# Band gaps of crystals of space group P3m1 that contain selenium

We report here the band gaps of 6 crystals of space group P3m1 that contain selenium, as calculated at the BLYP level in SIESTA. Structural relaxation had been performed separately, using PBEsol, before the properties were calculated. It should be borne in mind that the mean atomic mass is determined by the formula and not by the calculations.

```
crystal,mean atomic mass (u),band gap (eV)
ZrHfVSe6,88.3,0.00
Hg3SeS2,124.1,0.00
Cd3SeS2,80.1,0.86
Zn3SeS2,56.5,1.78
MgCdSeS,61.9,1.92
Mg3SeS2,36.0,3.06
```

The series Zn3SeS2 1.78 eV, Cd3SeS2 0.86 eV, Hg3SeS2 0.00 eV differs only in one element, taken successively down a group, and the band gap falls monotonically along it. In general, the band gap tends to be smaller where the mean atomic mass is higher. This tendency is not without exceptions. MgCdSeS has a higher mean atomic mass than Zn3SeS2 (61.9 u against 56.5 u), yet its band gap is larger (1.92 eV against 1.78 eV).